Here I report calculated bulk modulus, elastic constant C33, volume per atom and Poisson's ratio for 18 crystals of space group R-3. All values come from PET-MAD-S 1.6 calculations carried out in UPET.

| crystal | bulk modulus (GPa) | C33 (GPa) | volume per atom (Å³) | Poisson's ratio |
|---|---|---|---|---|
| NbGaBr6 | 9.9 | 19 | 31.5 | 0.24 |
| TiZnI6 | 24.6 | 59 | 33.8 | 0.28 |
| LiBiF6 | 20.7 | 59 | 13.2 | 0.12 |
| PdSnH6 | 29.7 | 62 | 11.4 | 0.26 |
| TiZnBr6 | 27.7 | 70 | 26.4 | 0.27 |
| Li2MoGeSe6 | 47.5 | 93 | 20.2 | 0.32 |
| GaInF6 | 33.4 | 101 | 12.9 | 0.12 |
| Al6Ag | 91.8 | 152 | 16.0 | 0.31 |
| Li6MoO6 | 94.1 | 161 | 9.7 | 0.27 |
| Cu2WSnO6 | 200.2 | 239 | 10.9 | 0.32 |
| HfCu2WO6 | 214.8 | 252 | 11.1 | 0.35 |
| MgSnO3 | 158.7 | 252 | 11.3 | 0.27 |
| TiCu2WO6 | 213.1 | 273 | 10.4 | 0.33 |
| MgTiO3 | 167.0 | 276 | 10.2 | 0.27 |
| Li2VSbO6 | 163.4 | 301 | 9.7 | 0.23 |
| MgGeO3 | 181.2 | 305 | 9.7 | 0.26 |
| MgSiO3 | 201.2 | 374 | 8.8 | 0.23 |
| TeSO6 | 159.8 | 412 | 9.5 | 0.13 |

Crystals with a larger volume per atom tend to have a lower elastic constant C33. An exception is found for Al6Ag and PdSnH6: the volume per atom of Al6Ag is larger (16.0 Å³ against 11.4 Å³), yet its elastic constant C33 is higher (152 GPa against 62 GPa). I find another exception in TiCu2WO6 and Li6MoO6. With 10.4 Å³ against 9.7 Å³, TiCu2WO6 has the larger volume per atom, but its elastic constant C33 is higher than that of Li6MoO6, at 273 GPa compared with 161 GPa. I find a similar volume per atom for PdSnH6 and MgSnO3, 11.4 Å³ against 11.3 Å³, while the elastic constant C33 separates them clearly, 62 GPa against 252 GPa.